# Maximum atomic spin moments of crystals of space group R3m

The following table gathers 9 crystals of space group R3m, together with their maximum atomic spin moments as calculated at the WC level in SIESTA. The crystal structures used here had been relaxed beforehand with PBE. The column with the mean atomic mass is derived from the formula and does not come from the calculations.

| crystal | mean atomic mass (u) | max. spin moment of an atom (μB) |
|---|---|---|
| LiFe3Co3Si3Ge | 46.20 | 1.84 |
| LiFe3Co3SiGe3 | 54.30 | 1.95 |
| VGe2B | 51.75 | 3.03 |
| Al2CoCu | 44.11 | 1.05 |
| MgFe4NiO8 | 31.03 | 3.82 |
| LiFe3Co3Si2Ge2 | 50.25 | 1.90 |
| LuMnCoO4 | 50.41 | 3.65 |
| LiFe3Co3Si4 | 42.15 | 1.78 |
| LiFe3Co3Ge4 | 58.34 | 2.01 |

The mean atomic mass and the maximum atomic spin moment do not appear to be related in any clear way for these crystals. In mean atomic mass, LiFe3Co3Si2Ge2 and LuMnCoO4 hardly differ (50.25 u against 50.41 u). In maximum atomic spin moment, however, they do: 1.90 μB for LiFe3Co3Si2Ge2, 3.65 μB for LuMnCoO4.